Crystals that contain zinc: Fermi velocity and density of states near the Fermi level from calculation

Using Elk, the Fermi velocity and density of states near the Fermi level of the 6 crystals that contain zinc collected in this table were computed with PBE+SOC. The geometries used here come from an earlier relaxation with PBE. The mean atomic mass is not a calculated result but follows directly from the chemical formula.

```
crystal	mean Fermi velocity (×10⁵ m/s)	DOS within 0.2 eV of the Fermi level (states/eV per atom)	mean atomic mass (u)
ZnAg3 (Cu3Au type)	11.7	0.279	97.25
LiZn2Ir (Heusler)	7.8	0.312	82.48
NbZn3 (Cu3Au type)	5.3	0.359	72.26
MnZn3 (Cu3Au type)	4.4	0.541	62.77
ZnNi (CsCl type)	4.6	0.608	62.04
VZn3 (Cu3Au type)	3.6	0.500	61.77
```

The lowest density of states near the Fermi level is found for ZnAg3 (0.279 states/eV per atom), the highest density of states near the Fermi level for ZnNi (0.608 states/eV per atom). There is a general tendency for the mean atomic mass to be lower where the density of states near the Fermi level is higher. Compared with VZn3, MnZn3 has a higher density of states near the Fermi level (0.541 states/eV per atom vs. 0.500 states/eV per atom) and still a higher mean atomic mass (62.77 u vs. 61.77 u), contrary to the trend.